# Crystals that contain platinum compared by densities of states near the Fermi level

We calculate the densities of states near the Fermi level of 9 crystals that contain platinum. We use rev-vdW-DF2 and run the calculations in Quantum ESPRESSO. The table below shows the results. Mean atomic mass is a property of the formula. It is not an output of the calculations.

```
crystal,structure,mean atomic mass (u),DOS within 0.2 eV of the Fermi level (states/eV per atom)
Pt3SeS5,P3m1,91.6,0.055
HfPt2Se6,P-3m1,115.8,0.123
PtWSnS6,P3m1,76.7,0.165
Pt2Te2SeS,Pm,126.1,0.323
NbPt2Se6,P-3m1,106.3,0.372
PtSnPbC,P3m1,133.3,0.484
NiPt3S4,R3m,96.5,0.572
PtWSnTe6,P3m1,140.4,0.608
YPt3,Cu3Au type,168.5,0.668
```

As a rule, a higher mean atomic mass comes with a higher density of states near the Fermi level. The rule is a tendency, not a law. NiPt3S4 has a mean atomic mass of 96.5 u and a density of states near the Fermi level of 0.572 states/eV per atom. Pt2Te2SeS has a higher mean atomic mass, 126.1 u. Its density of states near the Fermi level, 0.323 states/eV per atom, is nonetheless lower. This pair goes against the trend. The 4 crystals that contain selenium have a mean density of states near the Fermi level of 0.218 states/eV per atom. The others have a mean of 0.499 states/eV per atom.